Widths of the top valence band of crystals of two elements

Below are widths of the top valence band for 9 crystals of two elements. They come from calculations with r2SCAN, carried out in the unnamed code. The mean atomic mass needs no calculation, since it follows from the formula of each crystal.

| crystal | structure | mean atomic mass (u) | top valence band width (eV) |
|---|---|---|---|
| AgBr | rock salt | 93.89 | 2.21 |
| SiS2 | Ibam | 30.74 | 0.83 |
| NaI | rock salt | 74.95 | 0.94 |
| KCl | rock salt | 37.27 | 0.48 |
| RbCl | rock salt | 60.46 | 0.32 |
| SrO | rock salt | 51.81 | 1.08 |
| AgCl | CsCl type | 71.66 | 1.65 |
| Ga2O3 | C2/m | 37.49 | 0.69 |
| K3P | P6_3/mmc | 37.07 | 0.30 |

Of all entries, AgBr shows the largest width of the top valence band (2.21 eV) and K3P the smallest (0.30 eV). On the whole, the mean atomic mass rises with the width of the top valence band: where the width of the top valence band is larger, the mean atomic mass is mostly higher too. Compare SiS2 and RbCl: width of the top valence band 0.83 eV and 0.32 eV, mean atomic mass 30.74 u and 60.46 u. Here the crystal with the larger width of the top valence band has the lower mean atomic mass, against the trend.